What follows is a table of 14 point defects in crystals that contain iron together with their change in volume per atom, distance to the site's neighbours and density of states near the Fermi level. The values are not measured but calculated, using r2SCAN as implemented in VASP.

```
crystal     crystal structure                      defect  change in volume (%)  mean distance to neighbours (Å)  DOS within 0.4 eV of the Fermi level (states/eV per atom)
Zr2Fe                  I4/mcm  Cu-doped, cell of 24 atoms                  0.65                           2.7803                                                      0.947
FeNi3                  I4/mmm                      20% Cu                 -0.20                           2.4883                                                      0.823
GaFe3                   Fm-3m                    12.5% Sn                  1.65                           2.6004                                                      0.759
Fe                        bcc                    6.25% Zn                  0.77                           2.5032                                                      0.691
Fe6CoNi2Pd               P4mm                    16.7% Ga                  1.78                           2.7726                                                      0.653
Fe3Ni5Pt4                Pmmm                      25% Zn                 -1.64                           2.6041                                                      0.614
MnFeNi2                P4/mmm                      25% Cu                  0.70                           2.5828                                                      0.595
CaFe2As2               I4/mmm                      25% Ru                  3.12                           2.3765                                                      0.496
LiFeP                  P4/nmm                      25% Sb                  8.56                           2.4753                                                      0.492
AlFe3              Cu3Au type                    4.17% Pd                  1.23                           2.6228                                                      0.472
Fe3O4                   Fd-3m  Co-doped, cell of 28 atoms                  0.33                           1.9316                                                      0.434
FeB4                     Pnnm                     3.12% C                 -0.14                           1.9012                                                      0.302
Sr2FeClO3              P4/nmm                     16.7% N                 -0.16                           1.7429                                                      0.175
FeSi                CsCl type  Ga-doped, cell of 32 atoms                  0.52                           2.4102                                                      0.164
```

A tendency can be seen between the two properties, in that a higher density of states near the Fermi level usually comes with a larger distance to the site's neighbours. A departure from this tendency is seen for FeNi3 with 20% Cu and AlFe3 with 4.17% Pd. Of the two, FeNi3 with 20% Cu has the higher density of states near the Fermi level, 0.823 states/eV per atom compared with 0.472 states/eV per atom, whereas its distance to the site's neighbours, 2.4883 Å, is smaller than the 2.6228 Å of AlFe3 with 4.17% Pd.